### Maximum shift of a host atom, outward shift of the neighbours, density of states near the Fermi level and defect formation energy across point defects in crystals that contain zinc

Here 10 point defects in crystals that contain zinc appear with their maximum shift of a host atom, outward shift of the neighbours, density of states near the Fermi level and defect formation energy, each computed with PBE using the unnamed code.

```
crystal     crystal structure                                                     defect  max. shift of a host atom (Å)  mean outward shift of neighbours (Å)  DOS within 0.4 eV of the Fermi level (states/eV per atom)  defect formation energy (eV)
Ca3ZnCu2O6               P2/m                        Zn-on-Cu antisite, cell of 24 atoms                            0.0                                 0.029                                                        0.1                        -0.754
ZnFeNiO4                 Imma  O vacancy (next to 1 Fe, 2 Ni and 1 Zn), cell of 27 atoms                            0.1                                 0.005                                                        0.5                         3.055
Mg6Zn2BN               P4/mmm                                B vacancy, cell of 39 atoms                            0.1                                -0.022                                                        0.4                        -1.603
ZnNiCu2                P4/mmm                               Cu vacancy, cell of 31 atoms                            0.1                                -0.028                                                        0.3                         1.101
Li2MgZnAg4               R-3m                        Li-on-Mg antisite, cell of 32 atoms                            0.1                                -0.029                                                        0.3                         0.055
Mg3ZnIn2                P-62m                               In vacancy, cell of 35 atoms                            0.1                                -0.081                                                        0.4                         0.519
TiZn3AgP4               P-43m                               Ti vacancy, cell of 35 atoms                            0.1                                -0.100                                                        0.5                         4.413
Zn2Cd4PdPt               Pmm2                 Cd vacancy (site 1 of 4), cell of 31 atoms                            0.3                                -0.103                                                        0.3                         0.656
La4Mg3Zn                Im-3m                               La vacancy, cell of 31 atoms                            0.2                                -0.120                                                        1.1                         1.810
La2ZnNiSb4              P-4m2                               Zn vacancy, cell of 31 atoms                            0.3                                -0.237                                                        0.5                         0.069
```

The Zn-on-Cu antisite in Ca3ZnCu2O6 has the largest outward shift of the neighbours in the table, 0.029 Å, and the Zn vacancy in La2ZnNiSb4 the smallest, -0.237 Å. A larger outward shift of the neighbours tends to go with a smaller maximum shift of a host atom. Compare the Cd vacancy in Zn2Cd4PdPt with the La vacancy in La4Mg3Zn: the Cd vacancy in Zn2Cd4PdPt has the larger outward shift of the neighbours (-0.103 Å versus -0.120 Å) but the larger maximum shift of a host atom (0.3 Å versus 0.2 Å). We treat the defects as neutral and take the pure elements as the source and sink of exchanged atoms.